What you see in the table are the density, band gap and mean nearest-neighbour distance of 14 crystals of space group Cc, calculated with PBEsol using the unnamed plane-wave code.

```
crystal   density (g/cm³)  band gap (eV)  mean nearest-neighbour distance (Å)
NaH3SeO5              2.6           3.81                               1.3841
TiSiN2O               2.8           2.51                               1.7095
ZrSiN2O               3.5           3.37                               1.7299
SiGe5P8               3.6           0.16                               2.3010
SiGeN2O               3.7           3.81                               1.6981
In2S3                 4.3           1.53                               2.4580
Si3Ge3N8              4.3           3.43                               1.7558
Ga2TeSeS              4.7           1.71                               2.3831
MgCd2Se3              4.9           1.14                               2.5909
AlGa3Sb4              5.2           0.23                               2.6446
HfSiN2O               5.5           3.75                               1.7255
CdPbAsP               6.3           0.00                               2.5843
In2AuSb3              6.7           0.00                               2.7024
Hg3SeS2               7.8           0.00                               2.5596
```

Of all the crystals here, Hg3SeS2 has the highest density, at 7.8 g/cm³, and NaH3SeO5 has the lowest, at 2.6 g/cm³. Roughly speaking, the crystals that have the larger mean nearest-neighbour distance are also the ones with the higher density, though there are exceptions. In2S3 and HfSiN2O go against the trend. In2S3 has the larger mean nearest-neighbour distance of the two (2.4580 Å versus 1.7255 Å), but its density of 4.3 g/cm³ is lower than the 5.5 g/cm³ we get for HfSiN2O.

One thing to remember about PBEsol is that its band gaps are usually smaller than measured ones.